The following table gives elastic constant C33, elastic constant C11, elastic constant C13 and mean nearest-neighbour distance for 6 crystals that contain aluminium. These are calculated values, obtained with VASP at the r2SCAN level.

```json
[
  {"crystal": "AlO (I4/mmm)", "C33 (GPa)": 219.74, "C11 (GPa)": 199, "C13 (GPa)": 64.7, "mean nearest-neighbour distance (Å)": 1.916},
  {"crystal": "InAlN2 (P3m1)", "C33 (GPa)": 351.31, "C11 (GPa)": 278, "C13 (GPa)": 98.2, "mean nearest-neighbour distance (Å)": 1.951},
  {"crystal": "Hf3AlC2 (P6_3/mmc)", "C33 (GPa)": 306.00, "C11 (GPa)": 367, "C13 (GPa)": 78.3, "mean nearest-neighbour distance (Å)": 2.377},
  {"crystal": "Al4Co2AgRu (I4/mmm)", "C33 (GPa)": 239.44, "C11 (GPa)": 314, "C13 (GPa)": 140.4, "mean nearest-neighbour distance (Å)": 2.479},
  {"crystal": "Al3CuAs2Te2 (P-4m2)", "C33 (GPa)": 96.08, "C11 (GPa)": 121, "C13 (GPa)": 50.1, "mean nearest-neighbour distance (Å)": 2.506},
  {"crystal": "BaAlPb (P-6m2)", "C33 (GPa)": 52.70, "C11 (GPa)": 74, "C13 (GPa)": 16.8, "mean nearest-neighbour distance (Å)": 3.083}
]
```

The largest mean nearest-neighbour distance belongs to BaAlPb (3.083 Å) and the smallest to AlO (1.916 Å). A higher elastic constant C33 tends to go with a smaller mean nearest-neighbour distance, although not in every case. This does not hold for every pair. Hf3AlC2 has the higher elastic constant C33 (306.00 GPa against 219.74 GPa for AlO), yet its mean nearest-neighbour distance is larger: 2.377 Å against 1.916 Å.